Films that contain mercury: electron affinity and mean nearest-neighbour distance

Calculations with PBEsol, run in VASP, provide the electron affinity and mean nearest-neighbour distance of the 15 films that contain mercury in the table below.

| crystal | crystal structure | film | electron affinity (eV) | mean nearest-neighbour distance (Å) |
|---|---|---|---|---|
| HgSe(10-10) | wurtzite | 15.1 Å | 5.154 | 2.621 |
| HgS(110) | zinc blende | 10.4 Å | 5.006 | 2.499 |
| MgHg4S5(100) | I-4m2 | 6.2 Å | 4.596 | 2.470 |
| CdHg2Se3(11-20) | P3m1 | 6.5 Å | 4.486 | 2.603 |
| CdHgTeS(11-20) | R3m | 6.6 Å | 4.384 | 2.564 |
| Zn2CdHg3Te6(010) | Cm | 20.1 Å | 4.350 | 2.690 |
| Hg5Te4S(100) | Imm2 | 9.1 Å | 4.345 | 2.663 |
| MgHg2S3(11-20) | P3m1 | 6.2 Å | 4.291 | 2.443 |
| Zn3Hg2Te5(100) | I-4m2 | 8.8 Å | 4.016 | 2.645 |
| HgPbS2(11-20) | R3m | 8.2 Å | 3.889 | 2.533 |
| HgCdTe2(11-20) | P3m1 | 6.9 Å | 3.874 | 2.766 |
| Be3HgSe2S2(11-20) | R3m | 7.3 Å | 3.841 | 2.157 |
| Mg3HgSe2S2(11-20) | P3m1 | 6.2 Å | 3.833 | 2.457 |
| Mg3HgTe2S2(11-20) | P3m1 | 6.5 Å | 3.478 | 2.506 |
| KHgSe(001) | C2/m | 7.2 Å | 2.414 | 2.926 |

The mean nearest-neighbour distance ranges from 2.157 Å for Be3HgSe2S2(11-20) to 2.926 Å for KHgSe(001). We find no clear pattern between the mean nearest-neighbour distance and the electron affinity in these crystals.